Each row is one of 15 films with (010) faces, with its calculated density of states near the Fermi level and work function. The method was PBE, and the program was CP2K. All crystal structures had been relaxed with LDA before these calculations.

```
crystal         crystal structure    film  DOS within 0.2 eV of the Fermi level (states/eV per atom)  work function (eV)
NiPdGe2(010)               Pmc2_1  11.9 Å                                                      0.448                4.27
TaNb2CN2(010)                Immm   4.4 Å                                                      0.456                3.24
NiGe(010)                    Pnma   5.1 Å                                                      0.469                4.52
NbWB2(010)                   Amm2   6.4 Å                                                      0.479                4.42
PdPtSi2(010)               Pmc2_1  11.9 Å                                                      0.490                4.84
TiSi2(010)                   Fddd   8.1 Å                                                      0.522                4.66
VWO4(010)                    Cmmm  10.1 Å                                                      0.555                5.32
TiTaSi2(010)                 Cmmm  11.1 Å                                                      0.581                4.02
TiTaAl4(010)                 Amm2   5.8 Å                                                      0.601                4.48
TiSi(010)                    Pnma   3.6 Å                                                      0.812                4.31
Ta2NbN3(010)                 Ima2   4.5 Å                                                      0.861                4.43
TaMo4(010)                   Fmmm   8.9 Å                                                      0.877                4.37
TiVCo2Si2(010)             P2_1/m   3.6 Å                                                      1.010                4.58
NbWMo(010)                   Fmm2   4.5 Å                                                      1.037                4.68
Hf2Ti7(010)                  Amm2  20.4 Å                                                      1.187                4.18
```

No crystal in the table exceeds Hf2Ti7(010) in density of states near the Fermi level, at 1.187 states/eV per atom. None falls below NiPdGe2(010), at 0.448 states/eV per atom. Here the work function of a crystal does not help to predict its density of states near the Fermi level. In work function, NiGe(010) and TiVCo2Si2(010) are close, at 4.52 eV and 4.58 eV. In density of states near the Fermi level they are far apart, at 0.469 states/eV per atom and 1.010 states/eV per atom.